Computed change in volume per atom, distance to the site's neighbours and maximum gap near the Fermi level for point defects in crystals that contain arsenic

Below, 8 point defects in crystals that contain arsenic with their change in volume per atom, distance to the site's neighbours and maximum gap near the Fermi level, each value calculated at the PBE level in VASP 6.6.1.

```
crystal     crystal structure                      defect  change in volume (%)  mean distance to neighbours (Å)  max. gap near the Fermi level (eV)
AlGaSbAs                 P3m1                      25% Si                  -0.7                           2.4416                                0.33
Ga2AsP                   P3m1   S-doped, cell of 36 atoms                   1.3                           2.5095                                0.43
Al7GaAs4P4               Pmm2                      25% Ge                   0.6                           2.4906                                0.64
GaAlAs2                   R3m  In-doped, cell of 28 atoms                   1.5                           2.6378                                0.67
AlIn2AsP2                P3m1   C-doped, cell of 24 atoms                  -3.8                           2.1791                                0.73
LiBeAs                 P4/nmm  Se-doped, cell of 24 atoms                   1.1                           2.4642                                0.90
Ga4AsP3                    Cm                    8.33% Si                   0.4                           2.3915                                0.94
AlAs              zinc blende  Be-doped, cell of 32 atoms                  -1.7                           2.3022                                1.46
```

Distance to the site's neighbours ranges from 2.1791 Å for C-doped AlIn2AsP2 to 2.6378 Å for In-doped GaAlAs2. Change in volume per atom tends to follow distance to the site's neighbours: the entries with a larger distance to the site's neighbours mostly show a larger change in volume per atom.

The tendency breaks for AlGaSbAs with 25% Si and Ga4AsP3 with 8.33% Si. Although the distance to the site's neighbours of AlGaSbAs with 25% Si (2.4416 Å) is larger than that of Ga4AsP3 with 8.33% Si (2.3915 Å), the change in volume per atom of AlGaSbAs with 25% Si (-0.7 %) is smaller than that of Ga4AsP3 with 8.33% Si (0.4 %). Mean distance to the site's neighbours: 2.4942 Å for the 5 crystals that contain gallium, 2.3152 Å for the remaining ones.